### Computed density of states near the Fermi level, outward shift of the neighbours and maximum shift of a host atom of point defects in crystals that contain nickel

Here are density of states near the Fermi level, outward shift of the neighbours and maximum shift of a host atom for 10 point defects in crystals that contain nickel. The calculations used PBEsol and were carried out in VASP.

| crystal | crystal structure | defect | DOS within 0.4 eV of the Fermi level (states/eV per atom) | mean outward shift of neighbours (Å) | max. shift of a host atom (Å) |
|---|---|---|---|---|---|
| Fe2Co3Ni3 | P4mm | Ni-on-Fe antisite (next to 4 Co and 8 Ni), cell of 32 atoms | 1.01 | −0.01 | 0.02 |
| TaNi5 | F-43m | Ni vacancy (16-fold site), cell of 23 atoms | 0.89 | 0.01 | 0.02 |
| NiAs | NiAs type | Ni-on-As antisite, cell of 32 atoms | 0.63 | 0.03 | 0.09 |
| Ti2CoNi3Si6 | Amm2 | Ni-on-Si antisite (next to 2 Co, 2 Ni, 4 Si and 2 Ti), cell of 24 atoms | 0.48 | −0.02 | 0.19 |
| NiSbS | P2_13 | S vacancy, cell of 23 atoms | 0.46 | −0.06 | 0.47 |
| V2CoNiSi2 | P-4m2 | Co-on-Si antisite, cell of 24 atoms | 0.42 | 0.08 | 0.09 |
| NiMoP2 | P6_3/mmc | Mo-on-P antisite, cell of 32 atoms | 0.37 | 0.16 | 0.26 |
| Al5Ni4Cu | P4/m | Al-on-Ni antisite, cell of 30 atoms | 0.28 | 0.12 | 0.13 |
| CoNiSi4 | R-3m | Si-on-Co antisite, cell of 24 atoms | 0.26 | 0.11 | 0.12 |
| Co2NiSi6 | P-3m1 | Si-on-Ni antisite, cell of 36 atoms | 0.25 | 0.10 | 0.11 |

The density of states near the Fermi level ranges from 0.25 states/eV per atom for the Si-on-Ni antisite in Co2NiSi6 to 1.01 states/eV per atom for the Ni-on-Fe antisite in Fe2Co3Ni3. Where the density of states near the Fermi level is higher, the outward shift of the neighbours is usually smaller. The Ni vacancy in TaNi5 and the S vacancy in NiSbS are one exception to this. The density of states near the Fermi level of the Ni vacancy in TaNi5 is higher (0.89 states/eV per atom against 0.46 states/eV per atom). Its outward shift of the neighbours is larger (0.01 Å against −0.06 Å). The 4 crystals that contain silicon have a mean density of states near the Fermi level of 0.35 states/eV per atom. The others have a mean of 0.61 states/eV per atom.